# Crystals that contain barium: computed band gaps

For 21 crystals that contain barium, band gaps were calculated with WC in PySCF 2.15.1. The table sums up what came out. The geometries were taken as relaxed with PBEsol, a different method from the one used for these results. The mean atomic mass column is worked out from the formula and is not an output of the calculations.

```
crystal                    band gap (eV)  mean atomic mass (u)
BaSO3 (P2_1/m)                      4.22                  43.5
BaSeO3 (P2_1/m)                     3.66                  52.9
BaZrO3 (cubic perovskite)           3.07                  55.3
BaTeO3 (P2_1/m)                     2.58                  62.6
BaO2 (I4/mmm)                       2.00                  56.4
BaSrTi2O6 (Amm2)                    1.93                  41.7
BaSe (rock salt)                    1.88                 108.2
BaTiO3 (P4mm)                       1.73                  46.6
BaTiO3 (cubic perovskite)           1.71                  46.6
BaS3 (P-42_1m)                      1.26                  58.4
BaSe3 (P-42_1m)                     0.83                  93.6
BaTe3 (P-42_1m)                     0.56                 130.0
Ba2CdAs2 (Cmc2_1)                   0.41                 107.4
BaCaLi2As2 (P-3m1)                  0.41                  56.9
Ba2Sn (Pnma)                        0.00                 131.1
Ba2P (R-3m)                         0.00                 101.9
Ba2SnAs2 (Cmc2_1)                   0.00                 108.6
Ba3Hf3Al2 (P-4m2)                   0.00                 125.2
BaCaLi2Bi2 (P-3m1)                  0.00                 101.5
Ba4CdSnAs4 (Cm)                     0.00                 108.0
Ba2TaSnO6 (P4/mmm)                  0.00                  67.0
```

- Going down the group in the series BaSO3 4.22 eV, BaSeO3 3.66 eV, BaTeO3 2.58 eV, the band gap falls at every step.
- Sorting by mean atomic mass mostly sorts by band gap in reverse: crystals with a higher mean atomic mass generally show a smaller band gap.
- The trend breaks for BaSe and BaCaLi2As2. With 108.2 u against 56.9 u, the mean atomic mass of BaSe is higher, while its band gap of 1.88 eV is larger than the 0.41 eV of BaCaLi2As2.
- A further case is BaTe3. With 130.0 u, it has the higher mean atomic mass compared with 101.9 u for Ba2P, yet its band gap of 0.56 eV is larger than the 0.00 eV found for Ba2P.
- Taking the 9 crystals that contain oxygen as one group, their mean band gap is 2.32 eV, while the rest of the table averages 0.45 eV.
- Close mean atomic mass values do not guarantee close band gap values. BaSe and Ba4CdSnAs4 sit at 108.2 u and 108.0 u for mean atomic mass, but at 1.88 eV and 0.00 eV for band gap.